Here we collect 7 point defects in crystals that contain selenium. For each, the distance to the site's neighbours and density of states near the Fermi level were calculated with PBEsol, using the unnamed code.

| crystal | crystal structure | defect | mean distance to neighbours (Å) | DOS within 0.4 eV of the Fermi level (states/eV per atom) |
|---|---|---|---|---|
| Sn5Se7 | C2/m | 20% Bi | 2.86 | 0.340 |
| PdSe2 | Pa-3 | 12.5% Sb | 2.61 | 0.543 |
| NbSe2 | – | 12.5% As, sheet | 2.54 | 0.769 |
| Ti3SeS2 | Cm | Zr-doped, cell of 36 atoms | 2.56 | 0.328 |
| Cd2SnSeS2 | I4mm | Al-doped, cell of 30 atoms | 2.50 | 0.089 |
| MgCu3Se2S2 | P3m1 | Bi-doped, cell of 32 atoms | 2.64 | 0.559 |
| TiPtTe2Se2 | – | Sb-doped, sheet, cell of 24 atoms | 2.84 | 0.394 |

The density of states near the Fermi level does not follow the distance to the site's neighbours in any clear way across this table.